# Films with (001) faces: work function and density of states near the Fermi level

We calculated the work function and density of states near the Fermi level of 7 films with (001) faces with optB88-vdW, using VASP. The values are collected below. The crystal structures were relaxed beforehand with PBEsol.

<table>
<tr><th>crystal</th><th>crystal structure</th><th>film</th><th>work function (eV)</th><th>DOS within 0.2 eV of the Fermi level (states/eV per atom)</th></tr>
<tr><td>ZrN(001)</td><td>rock salt</td><td>13.7 Å</td><td>2.610</td><td>0.309</td></tr>
<tr><td>ZrTi4N5(001)</td><td>Immm</td><td>15.2 Å</td><td>3.370</td><td>0.475</td></tr>
<tr><td>Fe(001)</td><td>bcc</td><td>5.6 Å</td><td>4.317</td><td>1.556</td></tr>
<tr><td>NiSi(001)</td><td>Pnma</td><td>8.3 Å</td><td>4.637</td><td>0.438</td></tr>
<tr><td>Ta3V2C5(001)</td><td>–</td><td>11 Å, V at the surface</td><td>4.641</td><td>0.468</td></tr>
<tr><td>GeSb(001)</td><td>rock salt</td><td>5.7 Å</td><td>4.715</td><td>0.370</td></tr>
<tr><td>WMo2(001)</td><td>Fmmm</td><td>13.3 Å</td><td>4.788</td><td>0.777</td></tr>
</table>

Across the table the work function ranges from 2.610 eV for ZrN(001) to 4.788 eV for WMo2(001). The work function and the density of states near the Fermi level show no clear relation in this table.